## Calculated transverse speed of sound, lattice parameter a and Young's modulus of crystals of space group Pm-3m that contain chlorine

For 15 crystals of space group Pm-3m that contain chlorine, the transverse speed of sound, lattice parameter a and Young's modulus were calculated with PET-OMAD-S, using UPET, and the results are collected in the following table. The mean atomic mass is included for reference. It is fixed by the formula and does not come from the calculations.

```
crystal   transverse speed of sound (km/s)   a (Å)  mean atomic mass (u)  Young's modulus (GPa)
Cs4ClF3                              1.514  6.2937                  78.0                     25
Rb4Br3Cl                             1.496  6.7776                  77.1                     19
Cs3KCl4                              1.494  6.7809                  72.5                     18
Na4I3Cl                              1.682  6.2556                  63.5                     25
Rb3AgCl4                             1.674  6.2763                  63.3                     25
KAg3Cl4                              1.493  5.6208                  63.1                     29
BaSr3Cl8                             1.988  6.9951                  57.0                     35
Li4I3Cl                              2.011  5.7447                  55.5                     39
Na4Br3Cl                             2.061  5.8618                  45.9                     32
KNa3Cl4                              2.496  5.8182                  31.2                     33
K4ClF3                               2.491  5.6560                  31.1                     35
Li4BrCl3                             2.889  5.1652                  26.8                     53
Na4HCl3                              2.826  5.5088                  24.9                     39
K4H3Cl                               2.580  5.9143                  24.4                     26
Na4H3Cl                              3.249  5.1795                  16.3                     40
```

At one end of the range lies Li4BrCl3, whose Young's modulus of 53 GPa is the highest in the table. At the other end lies Cs3KCl4, with 18 GPa. On the whole, a higher transverse speed of sound is accompanied by a higher Young's modulus, though some exceptions occur. The trend does not hold for K4H3Cl and BaSr3Cl8: although K4H3Cl has the higher transverse speed of sound of the two (2.580 km/s against 1.988 km/s), its Young's modulus of 26 GPa is lower than the 35 GPa of BaSr3Cl8. Another case of this kind is found when Cs4ClF3 is compared with KAg3Cl4. The higher transverse speed of sound belongs to Cs4ClF3 (1.514 km/s versus 1.493 km/s), but a Young's modulus of 25 GPa is obtained for it, which is lower than the 29 GPa of KAg3Cl4.